Computed change in volume per atom and distance to the site's neighbours for point defects in crystals that contain carbon

Using GFN1-xTB in tblite 0.8.0, change in volume per atom and distance to the site's neighbours were calculated for 7 point defects in crystals that contain carbon, and the table gives the results.

| crystal | crystal structure | defect | change in volume (%) | mean distance to neighbours (Å) |
|---|---|---|---|---|
| Si3C | P-4m2 | 3.33% P, +1.2% biaxial strain in the (001) plane | -0.65 | 2.29 |
| Ge3C | Cm | 5.56% Al | -0.58 | 2.07 |
| Si4GeC | P3m1 | As-doped, −2% biaxial strain in the (0001) plane, cell of 24 atoms | -0.47 | 2.36 |
| Si5SnC6 | P3m1 | N-doped, cell of 48 atoms | -0.38 | 1.97 |
| Ti5C2N3 | R-3m | 16.7% B | 0.75 | 2.15 |
| Si4PbC5 | P3m1 | B-doped, cell of 30 atoms | 1.32 | 2.03 |
| C | diamond | Co-doped, cell of 54 atoms | 2.29 | 1.77 |

A tendency is clear: where the distance to the site's neighbours is larger, the change in volume per atom is mostly smaller. Against the trend, the change in volume per atom of As-doped Si4GeC (-0.47 %) is larger than that of Si3C with 3.33% P (-0.65 %), even though the distance to the site's neighbours of As-doped Si4GeC is larger, 2.36 Å against 2.29 Å. Taking the 4 crystals that contain silicon as one group, their mean distance to the site's neighbours is 2.16 Å, against 2.00 Å for the rest.